In the following table, 11 crystals of the CsCl type are compared by their bulk modulus and lattice parameter a. These values come from calculations with AM05 in SIESTA 5.4.2.

```json
[
  {"crystal": "CsAu", "bulk modulus (GPa)": 13.59, "a (Å)": 4.20},
  {"crystal": "CdAu", "bulk modulus (GPa)": 122.82, "a (Å)": 3.32},
  {"crystal": "CsI", "bulk modulus (GPa)": 11.62, "a (Å)": 4.59},
  {"crystal": "FeCo", "bulk modulus (GPa)": 227.61, "a (Å)": 2.80},
  {"crystal": "CsCl", "bulk modulus (GPa)": 17.11, "a (Å)": 4.13},
  {"crystal": "SrHg", "bulk modulus (GPa)": 45.61, "a (Å)": 3.87},
  {"crystal": "SrCd", "bulk modulus (GPa)": 29.83, "a (Å)": 3.98},
  {"crystal": "NaCd", "bulk modulus (GPa)": 23.11, "a (Å)": 3.68},
  {"crystal": "SrMg", "bulk modulus (GPa)": 21.31, "a (Å)": 4.13},
  {"crystal": "AlRh", "bulk modulus (GPa)": 211.61, "a (Å)": 2.97},
  {"crystal": "LiAg", "bulk modulus (GPa)": 53.51, "a (Å)": 3.12}
]
```

When the crystals are compared, those with a higher bulk modulus usually show a smaller lattice parameter a, though there may be exceptions. An exception is CdAu: its bulk modulus is higher than that of LiAg (122.82 GPa against 53.51 GPa), yet its lattice parameter a is larger (3.32 Å against 3.12 Å).